### Calculated maximum atomic spin moments of crystals that contain cobalt

We calculate the maximum atomic spin moments of 9 crystals that contain cobalt. We use PW91 and run the calculations in GPAW. The table below shows the results. The geometries are those relaxed with PBE, not with the method used for the values. The column of mean atomic mass needs no calculation. The formula determines it.

```
crystal	structure	max. spin moment of an atom (μB)	mean atomic mass (u)
MnCoNi3Pt3	P-4m2	3.540	109.40
Fe2CoPd	P-6m2	2.688	69.26
TiMn2Co4Sb	P4/mmm	3.363	64.40
AlCoNiRu	F-43m	1.096	61.42
FeCo	CsCl type	2.776	57.39
AlCoNiCu	F-43m	0.880	52.04
Al2CoCu	P4/mmm	0.417	44.11
Al4CoNiCu2	P4/mmm	0.494	44.08
MnCoB8	P2/m	0.584	20.04
```

As a rule, a larger maximum atomic spin moment comes with a higher mean atomic mass. The rule is a tendency, not a law. Al2CoCu has a maximum atomic spin moment of 0.417 μB and a mean atomic mass of 44.11 u. MnCoB8 has a larger maximum atomic spin moment, 0.584 μB. Its mean atomic mass, 20.04 u, is nonetheless lower. This pair goes against the trend.